### Exercise: minimum direct gap and ionisation energy across films that contain magnesium

In this exercise we work with 11 films that contain magnesium, whose minimum direct gap and ionisation energy were computed at the SCAN level in VASP. Structural relaxation was not part of these runs: it had been done before with r2SCAN.

| crystal | crystal structure | film | minimum direct gap (eV) | ionisation energy (eV) |
|---|---|---|---|---|
| MgGeO2(001) | Pnma | 10.1 Å | 2.2 | 5.62 |
| MgSe(001) | rock salt | 10.9 Å | 3.0 | 5.64 |
| MgZn2Te3(11-20) | P3m1 | 8.7 Å | 2.4 | 5.63 |
| MgC2(001) | I4/mmm | 8.4 Å | 3.1 | 7.12 |
| MgCdTe2(11-20) | R3m | 11.4 Å | 2.1 | 5.75 |
| MgTaNbO6(100) | P-42_1m | 9.5 Å | 3.2 | 8.31 |
| MgTe(10-10) | wurtzite | 4.0 Å | 3.5 | 6.07 |
| MgZnO2(010) | Pmc2_1 | 16.8 Å | 2.1 | 5.22 |
| MgGeP2(110) | I-42d | 8.2 Å | 1.3 | 5.60 |
| Mg2C(110) | antifluorite | 11.5 Å | 0.7 | 4.10 |
| MgPbSe2(11-20) | R-3m | 8.1 Å | 2.2 | 5.34 |

The minimum direct gap ranges from 0.7 eV for Mg2C(110) up to 3.5 eV for MgTe(10-10). If the rows are compared pairwise, the one with the larger minimum direct gap usually also has the higher ionisation energy. Compare MgGeO2(001) with MgCdTe2(11-20). With 2.2 eV against 2.1 eV, MgGeO2(001) has the larger minimum direct gap, and still its ionisation energy is lower: 5.62 eV against 5.75 eV.